Calculated net spin moment per atom and Fermi velocity of crystals of space group Pmm2

This brief records the net spin moment per atom and Fermi velocity calculated for 14 crystals of space group Pmm2. All values came from PBEsol calculations run in VASP.

<table>
<tr><th>crystal</th><th>net moment per atom (μB)</th><th>mean Fermi velocity (×10⁵ m/s)</th></tr>
<tr><td>CaMnBiBr</td><td>1.228</td><td>1.8</td></tr>
<tr><td>CoNi2Pd</td><td>0.859</td><td>2.1</td></tr>
<tr><td>CoNi2Pt</td><td>0.863</td><td>2.2</td></tr>
<tr><td>FeCo3</td><td>1.739</td><td>2.2</td></tr>
<tr><td>Co2NiAg</td><td>0.975</td><td>2.4</td></tr>
<tr><td>FeCo2Ni</td><td>1.550</td><td>2.6</td></tr>
<tr><td>CoAg3</td><td>0.421</td><td>2.6</td></tr>
<tr><td>CaTiAsBr</td><td>0.436</td><td>2.6</td></tr>
<tr><td>CoNiRu2</td><td>0.434</td><td>2.7</td></tr>
<tr><td>MgCrPBr</td><td>1.000</td><td>2.8</td></tr>
<tr><td>VAgSeO</td><td>0.468</td><td>2.8</td></tr>
<tr><td>CoCu3</td><td>0.360</td><td>2.9</td></tr>
<tr><td>CoPdGe2</td><td>0.060</td><td>2.9</td></tr>
<tr><td>TiTlSeO</td><td>0.062</td><td>3.1</td></tr>
</table>

Across the table, the Fermi velocity ranged from 1.8 ×10⁵ m/s for CaMnBiBr to 3.1 ×10⁵ m/s for TiTlSeO. The net spin moment per atom mostly fell as the Fermi velocity rose across the table. Against this, FeCo2Ni had a higher Fermi velocity than CoNi2Pd (2.6 ×10⁵ m/s and 2.1 ×10⁵ m/s), while its net spin moment per atom was larger (1.550 μB and 0.859 μB). MgCrPBr and CoAg3 did not follow the tendency either. Although MgCrPBr had the higher Fermi velocity, 2.8 ×10⁵ m/s to 2.6 ×10⁵ m/s, its net spin moment per atom of 1.000 μB was larger than the 0.421 μB found for CoAg3.